**Volume per atom and density for a set of crystals of space group Cmmm that contain oxygen**

Below are the calculated volume per atom and density of 8 crystals of space group Cmmm that contain oxygen. All values were obtained with WC in SIESTA 5.4.2.

```
crystal,volume per atom (Å³),density (g/cm³)
Ti3VO8,10.2,4.369
HfTi3S4O4,14.6,4.882
TiGeO4,10.1,5.063
W2MoO9,15.0,5.598
ZrGeO4,11.2,5.609
Ba3ZrTi2O9,13.3,6.198
Ba3Ti2PbO9,13.7,6.963
Lu3NbO7,12.8,8.587
```

Within this set, the volume per atom does not follow the density in any clear way. The density follows from the mean atomic mass and the volume per atom: mass in u divided by volume in Å³, times 1.6605, gives g/cm³. The density of W2MoO9 (5.598 g/cm³) is close to that of ZrGeO4 (5.609 g/cm³), whereas the volume per atom differs markedly, at 15.0 Å³ and 11.2 Å³.